## Computed values for crystals that contain oxygen: volume per atom and minimum direct gap

Calculations with PBEsol in VASP gave the volume per atom and minimum direct gap of 14 crystals that contain oxygen. The table below shows the results.

```
crystal            volume per atom (Å³)  minimum direct gap (eV)
YV2GaO8 (I-4)                     10.68                      1.8
Mn3O4 (Fdd2)                      10.76                      0.7
SiGeSn2O6 (R3)                    14.14                      3.0
LiNbZnO4 (P4_122)                 10.96                      3.0
K2WO4 (C2/m)                      18.23                      4.7
Sn2P2O7 (P2_1/c)                  15.13                      3.3
Hf2GeSnO8 (Cm)                    13.48                      2.8
Mg3Zn2CdO6 (Pm)                   12.54                      1.1
BaCaGa4O8 (Imm2)                  13.83                      3.1
ScAl3Cd2O8 (R-3m)                 11.08                      2.5
Li2TlCuO2 (I4mm)                  12.36                      0.9
Y2VPO8 (I-4m2)                    12.54                      3.0
KLaHf2O6 (I-42m)                  13.36                      4.1
Ta3NbO10 (Cm)                     13.80                      1.9
```

The minimum direct gap and the volume per atom tend to rise together. A larger minimum direct gap usually goes with a larger volume per atom. The tendency does not hold for LiNbZnO4 and Ta3NbO10. The minimum direct gap of LiNbZnO4 is larger: 3.0 eV against 1.9 eV. But its volume per atom is smaller: 10.96 Å³ against 13.80 Å³. The volume per atom ranges from 10.68 Å³ for YV2GaO8 to 18.23 Å³ for K2WO4.